Listed: Young's modulus and effective hole mass of 12 crystals that contain lithium. All values were calculated with PBE in GPAW 26.7.0.

| crystal | structure | Young's modulus (GPa) | hole mass (mₑ) |
|---|---|---|---|
| Li6BiAs | P4/mmm | 62.98 | 0.3 |
| Na2Li2TeSe | R3m | 24.37 | 0.6 |
| Na3Li3Sb2 | P3m1 | 27.61 | 0.3 |
| Na3Li4AgSe4 | P-43m | 33.54 | 0.6 |
| CsLi3S2 | P-3m1 | 8.23 | 2.7 |
| Li2Al2Se3S | Pm | 40.40 | 0.8 |
| Cs2Li2Br3Cl | P4mm | 15.09 | 0.9 |
| LiCl | rock salt | 52.44 | 1.2 |
| Li3PSe4 | I-42m | 26.92 | 1.1 |
| NaLi4Ag3S4 | P-43m | 46.04 | 0.5 |
| LiZnP | half-Heusler | 120.61 | 0.2 |
| K2LiSb | Cmcm | 20.99 | 1.5 |

Crystals with a larger effective hole mass mostly have a lower Young's modulus. LiCl and Na2Li2TeSe run against this. LiCl has the larger effective hole mass (1.2 mₑ against 0.6 mₑ), but its Young's modulus, 52.44 GPa, is higher than the 24.37 GPa of Na2Li2TeSe.